Using PET-OMAD-S in UPET, we calculated the mean nearest-neighbour distance and surface energy of 7 films that contain nitrogen, and the results are listed below.

| crystal | crystal structure | film | mean nearest-neighbour distance (Å) | surface energy (J/m²) |
|---|---|---|---|---|
| ZnSiN2(11-20) | R3m | 9.2 Å | 1.76 | 1.2 |
| ScGaN2(11-20) | P3m1 | 5.1 Å | 1.93 | 1.5 |
| Ti2CN(11-20) | R-3m | 6.1 Å | 1.98 | 3.5 |
| HfTiN2(100) | P4/nmm | 4.7 Å | 2.08 | 3.0 |
| NbN(11-20) | WC type | 10.3 Å | 2.15 | 2.8 |
| In2AsN(11-20) | R3m | 5.8 Å | 2.24 | 0.5 |
| ZrN(10-10) | NiAs type | 11.1 Å | 2.25 | 1.7 |

For these crystals, mean nearest-neighbour distance and surface energy do not follow each other in any clear way. For mean nearest-neighbour distance, the extremes are ZrN(10-10) (2.25 Å), with the largest value, and ZnSiN2(11-20) (1.76 Å), with the smallest value.